Crystals that contain nitrogen: effective electron mass, band gap and mean nearest-neighbour distance

The table below covers 6 crystals that contain nitrogen. The effective electron mass, band gap and mean nearest-neighbour distance in it were calculated with AM05, using SIESTA. Keep in mind that the mean atomic mass comes from the formula, not from the calculations.

| crystal | electron mass (mₑ) | band gap (eV) | mean atomic mass (u) | mean nearest-neighbour distance (Å) |
|---|---|---|---|---|
| Li3N (P6/mmm) | 0.28 | 1.0 | 8.7 | 2.036 |
| Ti2SN2 (Cmc2_1) | 1.03 | 1.3 | 31.2 | 1.973 |
| SrMg2N2 (P4mm) | 0.21 | 1.2 | 32.8 | 2.167 |
| InBN2 (R3m) | 0.17 | 0.9 | 38.4 | 1.712 |
| ScAlGaIn3N6 (Cm) | 0.16 | 1.0 | 47.5 | 2.010 |
| GeSn2N4 (P2_1/m) | 0.11 | 0.3 | 52.3 | 1.942 |

If you sort by band gap, you'll see that the effective electron mass mostly goes up along with it, so a larger band gap tends to come with a larger effective electron mass. If you compare SrMg2N2 with Li3N, it goes against the trend. SrMg2N2 has the larger band gap (1.2 eV against 1.0 eV), and still its effective electron mass (0.21 mₑ) is smaller than that of Li3N (0.28 mₑ). The band gap spans from 0.3 eV for GeSn2N4 up to 1.3 eV for Ti2SN2. One thing to keep in mind: AM05 band gaps usually fall short of measured values.